The table holds 13 crystals that contain oxygen. It lists their band gap, density and volume per atom. CP2K was used to compute these with revPBE+D3(BJ). The mean atomic mass is not a calculated result. It follows from the formula.

| crystal | structure | band gap (eV) | mean atomic mass (u) | density (g/cm³) | volume per atom (Å³) |
|---|---|---|---|---|---|
| Li2AlGaO4 | C2/m | 4.843 | 21.8 | 4.3 | 8.340 |
| AlGaO3 | R3c | 3.832 | 28.9 | 5.2 | 9.166 |
| Si2GeSnO8 | Pmmm | 2.056 | 31.3 | 5.5 | 9.396 |
| CO2 | Ima2 | 7.046 | 14.7 | 2.6 | 9.405 |
| ZnAl2O4 | spinel | 4.158 | 26.2 | 4.6 | 9.457 |
| Mg3ZnO4 | R-3m | 3.241 | 25.3 | 4.4 | 9.562 |
| Al2GaInO6 | R3 | 3.141 | 33.5 | 5.6 | 9.906 |
| CuIO4 | I-42m | 0.000 | 42.4 | 4.8 | 14.637 |
| SiGeO4 | P321 | 3.752 | 27.5 | 2.8 | 16.457 |
| KSrCO3F | P-6m2 | 4.413 | 29.4 | 2.9 | 16.611 |
| Ag2O | Pn-3m | 0.000 | 77.2 | 7.1 | 17.994 |
| GeO2 | Ima2 | 3.594 | 34.9 | 3.1 | 18.827 |
| Sr3PbO | Pm-3m | 0.000 | 97.2 | 5.9 | 27.260 |

Of all crystals here, Ag2O has the highest density. Its value is 7.1 g/cm³. The lowest density is that of CO2, at 2.6 g/cm³. The band gap mostly falls as the density grows. A few crystals may break this pattern. An exception: Li2AlGaO4 has a density of 4.3 g/cm³, above the 2.8 g/cm³ of SiGeO4. Its band gap, 4.843 eV, is larger than the 3.752 eV of SiGeO4. Another exception follows from AlGaO3 and Mg3ZnO4. For AlGaO3, the density is 5.2 g/cm³. For Mg3ZnO4, it is 4.4 g/cm³. So AlGaO3 has the higher density. The band gap of AlGaO3, however, is larger: 3.832 eV against 3.241 eV.

Not all of these crystals are known to be makeable. Calculations like these cannot decide that. Some exist only on paper.